Calculations with VASP at the PBEsol level have now been completed for 15 crystals of space group I4/m, and the table gives their mean nearest-neighbour distance and density. From calculations of this kind alone, it cannot be said whether every one of these crystals can be made. Some exist only on paper.

| crystal | mean nearest-neighbour distance (Å) | density (g/cm³) |
|---|---|---|
| Sr2TiMoO6 | 2.123 | 5.700 |
| Ti5S4 | 2.456 | 4.271 |
| Ca2RuSnO6 | 2.072 | 5.482 |
| Ni4Re | 2.483 | 12.624 |
| Sr2MgWSe6 | 2.635 | 5.795 |
| CoPt4 | 2.690 | 19.546 |
| SnPbO3 | 2.041 | 7.296 |
| Sr2NiWO6 | 2.065 | 7.084 |
| La2InRuO6 | 2.114 | 7.568 |
| Ba2ZrSnO6 | 2.240 | 6.742 |
| Ba2CaWSe6 | 2.676 | 5.887 |
| MnAu4 | 2.812 | 17.112 |
| NiIr4Si10 | 2.390 | 8.299 |
| In2TeS4 | 2.521 | 4.551 |
| Al4Pt | 2.726 | 6.641 |

Among these crystals, MnAu4 has the largest mean nearest-neighbour distance (2.812 Å) and SnPbO3 the smallest (2.041 Å). In this table, density and mean nearest-neighbour distance show no clear relation to each other. Close in density, at 6.742 g/cm³ and 6.641 g/cm³, Ba2ZrSnO6 and Al4Pt still lie well apart in mean nearest-neighbour distance, with 2.240 Å and 2.726 Å.